**Crystals of space group I-4 that contain tellurium compared by minimum optical phonon frequency, mean nearest-neighbour distance, formation energy and maximum zone-centre phonon frequency without LO shift**

For this exercise we calculated the minimum optical phonon frequency, mean nearest-neighbour distance, formation energy and maximum zone-centre phonon frequency without LO shift of 12 crystals of space group I-4 that contain tellurium with PET-OMat-S, using UPET 0.3.1, and collected the results in the table.

```
crystal,min. optical phonon at Γ (cm⁻¹),mean nearest-neighbour distance (Å),formation energy (eV/atom),"max. phonon at Γ, no LO shift (cm⁻¹)"
BaFeSnTe4,-53,2.82,-0.45,196.7
BaNiSnTe4,-26,2.75,-0.52,200.3
GaCuHg2Te4,27,2.68,-0.22,188.0
MgAg2SiTe4,29,2.66,-0.29,327.4
AlInAg2Te4,30,2.72,-0.34,286.1
CdCuAgSiTe4,33,2.64,-0.18,332.1
Zn4HgTe5,39,2.70,-0.41,168.8
LiAl2AgTe4,39,2.69,-0.55,318.9
MgCu2SnTe4,48,2.66,-0.32,245.1
MgCu2GeTe4,51,2.63,-0.27,254.3
AlGaCu2Te4,53,2.61,-0.31,291.8
ZnGaInTe4,54,2.71,-0.39,197.9
```

No crystal in the table exceeds CdCuAgSiTe4 in formation energy (−0.18 eV/atom), and none falls below LiAl2AgTe4 (−0.55 eV/atom). Compare the mean nearest-neighbour distance with the formation energy: where the first is larger, the second is usually lower.

Compare GaCuHg2Te4 with AlGaCu2Te4. Although GaCuHg2Te4 has the larger mean nearest-neighbour distance of the two (2.68 Å against 2.61 Å), its formation energy of −0.22 eV/atom is higher than the −0.31 eV/atom of AlGaCu2Te4. If we take only the 5 crystals that contain copper, we find a mean formation energy of −0.26 eV/atom, compared with −0.42 eV/atom for all others. Negative values in the phonon table are how imaginary frequencies are written. If a structure has one, we conclude that it is not stable in this form.